The table contains 14 point defects in crystals that contain tungsten. For each crystal it shows the gap between filled and empty levels and defect formation energy, calculated with PBE+D3(BJ) in GPAW.

```
crystal	crystal structure	defect	gap between filled and empty levels (eV)	defect formation energy (eV)
W3MoS8	Imm2	S-on-W antisite (site 2 of 2), cell of 24 atoms	0.00	5.7
W2Se3S	P-6m2	Se-on-W antisite (site 1 of 3), cell of 36 atoms	0.00	4.9
WMoTeS3	P3m1	Te-on-Mo antisite, cell of 24 atoms	0.00	4.5
W4Se3S5	Pm	W interstitial, cell of 25 atoms	0.00	4.0
W3MoTe4S4	P3m1	S-on-W antisite (site 2 of 3), cell of 36 atoms	0.00	3.6
WMoSe4	P-6m2	Se vacancy (next to 3 W), −1.6% biaxial strain in the (0001) plane, cell of 23 atoms	0.66	3.0
WMoP2Cl2	P3m1	P vacancy (next to 3 W), cell of 23 atoms	0.00	2.8
WMoSeS3	Cm	Se vacancy, cell of 35 atoms	0.36	2.7
W2TeSe3	P3m1	Te vacancy, cell of 23 atoms	0.48	2.3
WSeS	P-6m2	S interstitial, cell of 37 atoms	0.44	1.6
WMoTe2S2	P3m1	W-on-Mo antisite, cell of 24 atoms	0.43	0.4
WMoS4	P-3m1	Mo-on-W antisite, cell of 48 atoms	0.77	-0.2
W3MoSe6S2	P3m1	Mo-on-W antisite (site 3 of 3), cell of 36 atoms	0.59	-0.3
WMo3Te2Se3S3	Pm	S-on-Se antisite (site 3 of 3), cell of 24 atoms	0.51	-0.4
```

The S-on-W antisite in W3MoS8 has the highest defect formation energy, 5.7 eV. The S-on-Se antisite in WMo3Te2Se3S3 has the lowest, -0.4 eV. The table shows a tendency for the defect formation energy to decrease as the gap between filled and empty levels increases. Some crystals do not fit this tendency. The tendency does not hold for the Se vacancy in WMoSe4 and the W-on-Mo antisite in WMoTe2S2. For the Se vacancy in WMoSe4, the gap between filled and empty levels is 0.66 eV and the defect formation energy is 3.0 eV. For the W-on-Mo antisite in WMoTe2S2, they are 0.43 eV and 0.4 eV. So the Se vacancy in WMoSe4 has the larger gap between filled and empty levels but the higher defect formation energy.